# Static permittivity, bulk modulus and maximum zone-centre phonon frequency without LO shift in crystals of space group Imm2

This entry collects static permittivity, bulk modulus and maximum zone-centre phonon frequency without LO shift for 11 crystals of space group Imm2. None of the values is measured: I calculated all of them in VASP 6.6.1 with PBEsol.

```
crystal    static relative permittivity  bulk modulus (GPa)  max. phonon at Γ, no LO shift (cm⁻¹)
GaB2N3                              9.2               299.9                                950.51
Sc2AlN3                            11.8               161.9                                638.41
Be4CdSe4S                           8.7                75.5                                589.21
Al2BSbAs2                          12.6                79.9                                588.64
LuScInN3                           46.1               189.7                                539.81
Al4GaP5                            10.9                86.5                                446.89
Al2InP3                            11.6                79.9                                438.10
AlGaInP3                           12.4                78.9                                425.51
Al4GaAs5                           12.3                71.8                                361.31
Zn3SeS2                             9.5                74.0                                325.34
Mg3Te2Se                            7.8                39.8                                280.53
```

Where one crystal has a higher bulk modulus than another, its maximum zone-centre phonon frequency without LO shift is usually higher too. The maximum zone-centre phonon frequency without LO shift of Al4GaP5 is lower than that of Be4CdSe4S (446.89 cm⁻¹ against 589.21 cm⁻¹), even though Al4GaP5 has the higher bulk modulus (86.5 GPa against 75.5 GPa). Averaged over the 3 crystals that contain nitrogen, the maximum zone-centre phonon frequency without LO shift comes to 709.58 cm⁻¹, against 431.94 cm⁻¹ for the rest. I find the highest maximum zone-centre phonon frequency without LO shift for GaB2N3 and the lowest for Mg3Te2Se, at 950.51 cm⁻¹ and 280.53 cm⁻¹ respectively.